Calculated band gaps for crystals that contain scandium

Calculated data: band gaps of 8 crystals that contain scandium. Method: PW91. Program: Quantum ESPRESSO. The calculations use structures relaxed beforehand with PBEsol. The mean atomic mass is not a calculated result. It follows from the formula.

| crystal | structure | mean atomic mass (u) | band gap (eV) |
|---|---|---|---|
| Sc2Hf3C4N | R3m | 68.7 | 0.0 |
| Y2Sc3N5 | I4/mmm | 38.3 | 0.0 |
| Y2Sc2InN5 | I4mm | 45.3 | 0.3 |
| ScInN2 | R3m | 46.9 | 1.3 |
| ScAlInN3 | P3m1 | 38.1 | 1.7 |
| KScTi2O6 | I-42m | 27.6 | 2.1 |
| ScBN2 | R3m | 20.9 | 2.5 |
| ScGaO3 | R3 | 32.5 | 4.1 |

Similar mean atomic mass does not mean similar band gap here. Y2Sc3N5 and ScAlInN3 have 38.3 u and 38.1 u, but 0.0 eV and 1.7 eV. Mean atomic mass and band gap tend to move in opposite directions. Where the mean atomic mass is higher, the band gap is mostly smaller. An example that breaks the trend is ScInN2, whose mean atomic mass of 46.9 u is higher than the 38.3 u of Y2Sc3N5, but whose band gap of 1.3 eV is larger than the 0.0 eV of Y2Sc3N5.